In the following table I have gathered the density of states near the Fermi level and work function of 8 films that contain germanium, which were obtained from r2SCAN+SOC calculations carried out in the unnamed code. Before these calculations, the structures of the crystals had been relaxed with a different method, r2SCAN.

```json
[
  {"crystal": "Zr3Ti3SiGe2(10-10)", "crystal structure": "P-62m", "film": "6.1 Å", "DOS within 0.2 eV of the Fermi level (states/eV per atom)": 1.23, "work function (eV)": 3.568},
  {"crystal": "Ti2SiGe(010)", "crystal structure": "C2/m", "film": "7.3 Å", "DOS within 0.2 eV of the Fermi level (states/eV per atom)": 0.68, "work function (eV)": 4.012},
  {"crystal": "W2MoSi4Ge2(100)", "crystal structure": "Fmm2", "film": "9.2 Å", "DOS within 0.2 eV of the Fermi level (states/eV per atom)": 0.50, "work function (eV)": 4.358},
  {"crystal": "Zr6GeBi2(10-10)", "crystal structure": "P-62m", "film": "19.8 Å", "DOS within 0.2 eV of the Fermi level (states/eV per atom)": 0.62, "work function (eV)": 3.717},
  {"crystal": "ThGe2(110)", "crystal structure": "I4_1/amd", "film": "7.1 Å", "DOS within 0.2 eV of the Fermi level (states/eV per atom)": 0.44, "work function (eV)": 3.828},
  {"crystal": "Cu2GeTe3(010)", "crystal structure": "Imm2", "film": "6.3 Å", "DOS within 0.2 eV of the Fermi level (states/eV per atom)": 0.25, "work function (eV)": 4.773},
  {"crystal": "YPt2Ge2(110)", "crystal structure": "P4/nmm", "film": "6.3 Å", "DOS within 0.2 eV of the Fermi level (states/eV per atom)": 0.60, "work function (eV)": 4.345},
  {"crystal": "PdPtSiGe(010)", "crystal structure": "Pmc2_1", "film": "6.1 Å", "DOS within 0.2 eV of the Fermi level (states/eV per atom)": 0.42, "work function (eV)": 4.271}
]
```

Of all the crystals in the table, Zr3Ti3SiGe2(10-10) has the highest density of states near the Fermi level at 1.23 states/eV per atom, while Cu2GeTe3(010) has the lowest density of states near the Fermi level at 0.25 states/eV per atom. Crystals with a larger work function tend to have a lower density of states near the Fermi level, although this is a general tendency and not a strict rule. One exception can be seen when comparing W2MoSi4Ge2(100) with PdPtSiGe(010). Although W2MoSi4Ge2(100) has the larger work function (4.358 eV against 4.271 eV), its density of states near the Fermi level of 0.50 states/eV per atom is higher than that of PdPtSiGe(010), which is 0.42 states/eV per atom.